Here we look at 10 films that contain nickel. Their surface energy, work function and mean nearest-neighbour distance were calculated with r2SCAN in the unnamed code and are given in the table.

```
crystal,crystal structure,film,surface energy (J/m²),work function (eV),mean nearest-neighbour distance (Å)
HfNi3(0001),R-3m,19.0 Å,2.37,4.59,2.522
FeNi(001),Pmma,12.9 Å,2.11,4.60,2.445
CoNiSi4(110),C2/m,10.8 Å,2.03,5.09,2.276
Co2NiSi6(11-20),P-3m1,3.8 Å,1.72,4.78,2.267
NiGe(110),Pnma,8.7 Å,1.65,4.56,2.286
Al6Ni2CuPt(11-20),P3m1,4.1 Å,1.63,4.68,2.441
Ti2NiSn(100),Ama2,6.8 Å,1.35,4.19,2.568
YNiBi(110),half-Heusler,11.3 Å,1.21,3.56,2.696
Ni3Sn3Bi(010),Cm,10.2 Å,0.98,4.47,2.573
Ni2SiGe(100),P2_1,9.1 Å,0.58,4.69,2.327
```

On the whole, the work function goes down as the mean nearest-neighbour distance goes up: where the mean nearest-neighbour distance is larger, the work function tends to be smaller. Not every pair fits. FeNi(001) has a mean nearest-neighbour distance of 2.445 Å and NiGe(110) one of 2.286 Å, so the mean nearest-neighbour distance of FeNi(001) is larger, but the work function of FeNi(001) is larger: 4.60 eV, compared with 4.56 eV for NiGe(110).